Computed electron affinity and minimum direct gap for sheets that contain antimony

For 10 sheets that contain antimony I have computed the electron affinity and minimum direct gap with r2SCAN+rVV10, using VASP. The results are collected in the table below. The atomic positions and cell shapes are those obtained by an earlier relaxation with r2SCAN+D3(BJ).

| crystal | form | electron affinity (eV) | minimum direct gap (eV) |
|---|---|---|---|
| Sb6Te7Se2 | 2 layers | 4.401 | 0.6 |
| Bi2Sb2Te5Se | 3 layers | 4.565 | 0.5 |
| BiSb3Te2Se4 | single layer | 4.657 | 1.2 |
| SbAsO4 | single layer | 2.719 | 4.3 |
| Sb2Se3 | 2 layers | 4.881 | 0.5 |
| SbPO4 | 2 layers | 2.093 | 4.8 |
| Sb2S3 | 3 layers | 4.122 | 1.7 |
| BiSb5Te9 | 2 layers | 4.323 | 0.6 |
| BiSbTeSe2 | parallel, Se over Se | 4.695 | 1.2 |
| AgSbP2Se6 | 2 layers | 4.117 | 1.7 |

The 6 crystals that contain selenium have a mean minimum direct gap of 0.9 eV, the others one of 2.9 eV. Looking down the table, I see that the crystals with a larger minimum direct gap mostly show a smaller electron affinity. A counterexample: BiSb3Te2Se4 (minimum direct gap 1.2 eV, electron affinity 4.657 eV) and Sb6Te7Se2 (minimum direct gap 0.6 eV, electron affinity 4.401 eV). The minimum direct gap of BiSb3Te2Se4 is larger, yet its electron affinity is larger.